# Calculated gap between filled and empty levels and maximum atomic spin moment in point defects in crystals that contain nitrogen

This table covers 8 point defects in crystals that contain nitrogen. For each crystal it gives gap between filled and empty levels and maximum atomic spin moment, as calculated with TPSS in VASP. The crystal structures had been relaxed beforehand with r2SCAN.

```
crystal   crystal structure                                     defect  gap between filled and empty levels (eV)  max. spin moment of an atom (μB)
MgSiN2               Pna2_1                 Mn-doped, cell of 32 atoms                                     2.305                              4.22
Si2N2O               Cmc2_1                  V-doped, cell of 40 atoms                                     0.684                              0.92
Ga3AlN4                P3m1               Al vacancy, cell of 31 atoms                                     0.322                              0.53
BN                        –          Ge-doped, sheet, cell of 32 atoms                                     0.722                              0.36
SiGe5N8                  Pm                                     20% Sb                                     0.000                              0.30
AlN                wurtzite                 Sn-doped, cell of 48 atoms                                     0.000                              0.16
Zr3Ge3N8                 C2                 Al-doped, cell of 28 atoms                                     0.000                              0.12
Si3N4                P6_3/m  N vacancy (site 2 of 2), cell of 27 atoms                                     0.000                              0.11
```

A larger maximum atomic spin moment mostly goes with a larger gap between filled and empty levels. This is a tendency, not a strict rule. One exception is V-doped Si2N2O. Its maximum atomic spin moment of 0.92 μB exceeds the 0.36 μB of Ge-doped BN. Its gap between filled and empty levels, 0.684 eV, is nevertheless smaller than the 0.722 eV of Ge-doped BN.